Crystals of space group Amm2: computed mean nearest-neighbour distance and density of states near the Fermi level

Below are the mean nearest-neighbour distance and density of states near the Fermi level of 10 crystals of space group Amm2. These were computed, not measured. We used r2SCAN as run in GPAW. The mean atomic mass came from the formula alone, not from the calculations.

```
crystal	mean atomic mass (u)	mean nearest-neighbour distance (Å)	DOS within 0.2 eV of the Fermi level (states/eV per atom)
NbW	138.4	2.761	0.6
PtRu2W	145.3	2.630	0.7
W2Si3Ge	87.4	2.607	0.1
Nb2Al3CuRu4	73.5	2.591	0.5
TiNbAl3IrRu4	81.8	2.569	0.3
Ta3CoPd2Ge3	114.7	2.484	0.7
Pd4Si3Ge2	72.8	2.472	0.3
Ni4Si3Ge	49.0	2.329	0.3
Ge7C	65.1	2.242	0.1
Si7C	26.1	2.147	0.1
```

Mean nearest-neighbour distance and mean atomic mass tended to rise together. A larger mean nearest-neighbour distance usually came with a higher mean atomic mass. The tendency failed for Nb2Al3CuRu4 and Ta3CoPd2Ge3. Nb2Al3CuRu4 had a larger mean nearest-neighbour distance (2.591 Å against 2.484 Å). But its mean atomic mass of 73.5 u was lower than the 114.7 u of Ta3CoPd2Ge3. NbW had the largest mean nearest-neighbour distance in the table, 2.761 Å. Si7C had the smallest, 2.147 Å. The mean nearest-neighbour distance was almost equal for PtRu2W (2.630 Å) and W2Si3Ge (2.607 Å). The mean atomic mass was not: 145.3 u and 87.4 u.